Crystals that contain oxygen: calculated Young's modulus and minimum direct gap

Below are 11 crystals that contain oxygen. For each one, SIESTA calculations at the optB88-vdW level give the Young's modulus and minimum direct gap shown.

```
crystal,Young's modulus (GPa),minimum direct gap (eV)
HfO2 (P4_2/nmc),114.5,4.66
ZrO2 (P4_2/nmc),161.9,4.00
YAlO3 (cubic perovskite),353.1,3.47
HfSO (P2_13),158.2,3.45
ZrO2 (P4_2/mnm),235.9,3.43
SrO (zinc blende),33.9,3.37
Mg3ZnO4 (R-3m),251.8,3.34
Mg4SiSnO8 (F-43m),203.6,2.91
Li5AgSO2 (P4/mmm),53.0,2.58
AlIO (Pmmn),73.2,2.06
WMoO4 (P-6m2),163.8,1.24
```

The minimum direct gap ranges from 1.24 eV for WMoO4 up to 4.66 eV for HfO2. If you sort by minimum direct gap, the Young's moduli come out with no clear pattern. A similar minimum direct gap does not guarantee a similar Young's modulus: SrO and Mg3ZnO4 have 3.37 eV and 3.34 eV, but 33.9 GPa and 251.8 GPa.